For 14 point defects in crystals that contain copper, the change in volume per atom, maximum gap near the Fermi level and distance to the site's neighbours given below were obtained from r2SCAN+D3(BJ)-ATM calculations carried out in the unnamed plane-wave code.

\begin{tabular}{lrrrrr}
\hline
crystal & crystal structure & defect & change in volume (\%) & max. gap near the Fermi level (eV) & mean distance to neighbours (Å) \\
\hline
Cu2ZnSnSe4 & I-4 & Mg-doped, cell of 40 atoms & -0.671 & 0.26 & 2.54 \\
GaCuSe2 & I-42d & Tl-doped, cell of 32 atoms & 2.078 & 0.35 & 2.65 \\
CdCu2SnSe4 & I-42m & Al-doped, cell of 32 atoms & -1.804 & 0.39 & 2.40 \\
MgCu2GeTe4 & I-42m & Cd-doped, cell of 32 atoms & 2.888 & 0.44 & 2.80 \\
ZnCu2SiSe4 & Pmn2\_1 & Ga-doped, cell of 32 atoms & 1.202 & 0.48 & 2.57 \\
Ga2CuAgTe2Se2 & C2 & I-doped, cell of 40 atoms & 1.277 & 0.52 & 2.83 \\
CuSbS2 & Pnma & 6.25\% I & 3.724 & 0.59 & 2.61 \\
Cu2ZnSnS4 & I-4 & Ca-doped, cell of 32 atoms & 1.308 & 0.61 & 2.64 \\
Cu2O & Pn-3m & 6.25\% Be & -2.634 & 0.62 & 1.52 \\
ZnCu2GeS4 & Pmn2\_1 & Si-doped, cell of 32 atoms & -0.834 & 1.11 & 2.15 \\
VCu3S4 & P-43m & Ti-doped, cell of 32 atoms & 1.132 & 1.20 & 2.27 \\
AlCuSe2 & I-42d & Cd-doped, cell of 40 atoms & 2.649 & 1.36 & 2.65 \\
CsCuC2 & P4\_2/mmc & N-doped, cell of 32 atoms & -1.073 & 1.55 & 1.19 \\
CuPN2 & I-42d & As-doped, cell of 40 atoms & 1.478 & 2.07 & 1.79 \\
\hline
\end{tabular}

A larger change in volume per atom is, for most entries, accompanied by a larger distance to the site's neighbours. CuSbS2 with 6.25% I and I-doped Ga2CuAgTe2Se2 run counter to this tendency. With 3.724 %, CuSbS2 with 6.25% I has a larger change in volume per atom than I-doped Ga2CuAgTe2Se2 with 1.277 %, but a smaller distance to the site's neighbours: 2.61 Å compared with 2.83 Å. CuSbS2 with 6.25% I and Cu2O with 6.25% Be mark the two ends of the change in volume per atom range, at 3.724 % and −2.634 % respectively.